Take 6 crystals that contain hafnium. Their Fermi velocity, c-axis product of resistivity and mean free path, basal-plane Drude plasma energy and formation energy, as listed below, were obtained from r2SCAN calculations in the unnamed code.

| crystal | structure | mean Fermi velocity (×10⁵ m/s) | c-axis product of resistivity and mean free path (×10⁻¹⁶ Ω m²) | basal-plane Drude plasma energy (eV) | formation energy (eV/atom) |
|---|---|---|---|---|---|
| ZrHfN2 | R-3m | 8.560 | 8.96 | 8.2 | -1.9243 |
| HfTiN2 | R-3m | 6.460 | 8.60 | 7.4 | -1.8942 |
| HfTiB2 | P4/mmm | 6.528 | 6.55 | 7.1 | -0.3800 |
| HfTiAsC | P3m1 | 2.841 | 34.31 | 4.0 | -0.8448 |
| HfWSi | I4mm | 4.481 | 22.47 | 3.6 | -0.2102 |
| HfTiSi2 | P4/mmm | 3.618 | 43.15 | 2.2 | -0.4998 |

HfWSi has the highest formation energy here, -0.2102 eV/atom. ZrHfN2 has the lowest, -1.9243 eV/atom. The formation energy and the basal-plane Drude plasma energy tend to go opposite ways. A higher formation energy usually comes with a lower basal-plane Drude plasma energy. There can be exceptions. Compare HfTiB2 with HfTiAsC. The formation energy is -0.3800 eV/atom for HfTiB2 and -0.8448 eV/atom for HfTiAsC. The basal-plane Drude plasma energy is 7.1 eV for HfTiB2 and 4.0 eV for HfTiAsC. So here the trend breaks, since the basal-plane Drude plasma energy of HfTiB2 is higher.